## Computed volume per atom and density for crystals of four elements

Calculations with PBE+D3(BJ) in the unnamed plane-wave code have now been completed for 10 crystals of four elements, and the table presents the resulting volume per atom and density. The column for mean atomic mass requires no calculation, since it is determined by the formula.

| crystal | structure | volume per atom (Å³) | mean atomic mass (u) | density (g/cm³) |
|---|---|---|---|---|
| TaW3Te2S6 | P3m1 | 19.05 | 98.3 | 8.57 |
| Pt3SnSe7S | Pm | 20.91 | 107.4 | 8.53 |
| NbWMo2Te8 | Pm | 24.46 | 124.1 | 8.43 |
| Sb2As2Te3Se3 | C2/m | 26.95 | 101.3 | 6.24 |
| SbAs3Te3Se3 | Pm | 25.85 | 96.6 | 6.21 |
| HfSnSe2S2 | Cm | 23.85 | 86.5 | 6.03 |
| Al2Tl2Se3S | P3m1 | 26.69 | 91.5 | 5.69 |
| HfNb2SnS8 | P3m1 | 20.21 | 61.6 | 5.06 |
| TiSnSe2S2 | Pm | 22.34 | 64.8 | 4.82 |
| SbI3Cl5F3 | P1 | 30.33 | 61.4 | 3.36 |

The highest density in the table belongs to TaW3Te2S6 (8.57 g/cm³), the lowest to SbI3Cl5F3 (3.36 g/cm³). Where the mean atomic mass is higher, the density is usually higher too. NbWMo2Te8 and TaW3Te2S6 form an exception: the higher mean atomic mass belongs to NbWMo2Te8 (124.1 u, compared with 98.3 u), whereas its density (8.43 g/cm³) is lower than that of TaW3Te2S6 (8.57 g/cm³).